### Ionisation energy, electron affinity and band gap of films with (010) faces from calculation

Below are 14 films with (010) faces. Their ionisation energy, electron affinity and band gap come from r2SCAN calculations carried out in the unnamed code. Before these calculations, the crystal structures had been relaxed with PBE.

```
crystal            crystal structure                     film  ionisation energy (eV)  electron affinity (eV)  band gap (eV)
ZrO2(010)                     P2_1/c                   10.5 Å                   3.770                     1.3            2.5
ScAlGaN3(010)                   C2/c                    9.3 Å                   4.326                     2.6            1.8
Ge2Sn2C(010)                      Cm                    5.9 Å                   4.506                     4.0            0.5
SiGe(010)                       Amm2          9.9 Å, H-capped                   4.627                     3.4            1.2
ScAlIn2N4(010)                    Cm                    8.6 Å                   5.000                     3.6            1.4
GaIn5As6(010)                     Cm                   13.0 Å                   5.074                     4.3            0.8
GeSn(010)                     P2_1/m          4.4 Å, H-capped                   5.084                     3.4            1.7
AlGaIn3As3N2(010)                 Cm                    5.8 Å                   5.170                     4.3            0.8
Mg3Zn4Cd2O9(010)                   –  15 Å, Cd at the surface                   5.455                     4.2            1.3
GaIn3N4(010)                      Cm                    8.7 Å                   5.554                     4.8            0.7
Ag4GeCS6(010)                     Cm                   11.8 Å                   5.668                     4.8            0.9
Al2AsP(010)                       Cm                    6.0 Å                   5.681                     5.1            0.6
Mg2ZnCdO4(010)                    Cm                    5.1 Å                   5.817                     3.6            2.2
MgCd3O4(010)                      Cm                    5.3 Å                   5.882                     4.3            1.6
```

Crystals with a larger electron affinity mostly have a higher ionisation energy as well. GaIn5As6(010) and Mg2ZnCdO4(010) go against this tendency: GaIn5As6(010) has the larger electron affinity (4.3 eV against 3.6 eV), yet its ionisation energy, 5.074 eV, is lower than that of Mg2ZnCdO4(010), 5.817 eV.

Among these crystals, ZrO2(010) has the lowest ionisation energy, 3.770 eV, while that of MgCd3O4(010) is highest, 5.882 eV. Of the crystals listed, 3 contain cadmium. Their mean ionisation energy is 5.718 eV, compared with 4.951 eV for the others.